## Point defects in crystals that contain oxygen compared by gap between filled and empty levels, change in volume per atom and distance to the site's neighbours

Here we compare 9 point defects in crystals that contain oxygen. For each one the table gives the gap between filled and empty levels, change in volume per atom and distance to the site's neighbours. The values come from r2SCAN calculations in VASP.

```
crystal    crystal structure                      defect  gap between filled and empty levels (eV)  change in volume (%)  mean distance to neighbours (Å)
Hf2SiGeO8                I-4  Zr-doped, cell of 24 atoms                                       5.0                   0.6                            2.210
Mg2ZnO3                P-6m2  Ga-doped, cell of 36 atoms                                       0.0                   0.9                            1.975
PbTiO3                  P4mm                      25% In                                       0.5                   0.9                            2.589
AlInCu2O4               C2/m                    12.5% Cl                                       0.0                   5.9                            2.539
Ag2CO3                P2_1/m  Mg-doped, cell of 36 atoms                                       0.0                   0.6                            1.983
ZrSiO4              I4_1/amd  Sb-doped, cell of 36 atoms                                       0.1                   4.3                            1.922
Al2O3                   R-3c  Mn-doped, cell of 40 atoms                                       0.8                   1.2                            1.992
LiTaO3                   R3c                     8.33% N                                       0.9                   1.2                            2.146
K2CaC2O6                R-3m                    12.5% Sr                                       0.0                  -0.3                            2.717
```

Compare the gap between filled and empty levels with the change in volume per atom. No clear trend links them in this set.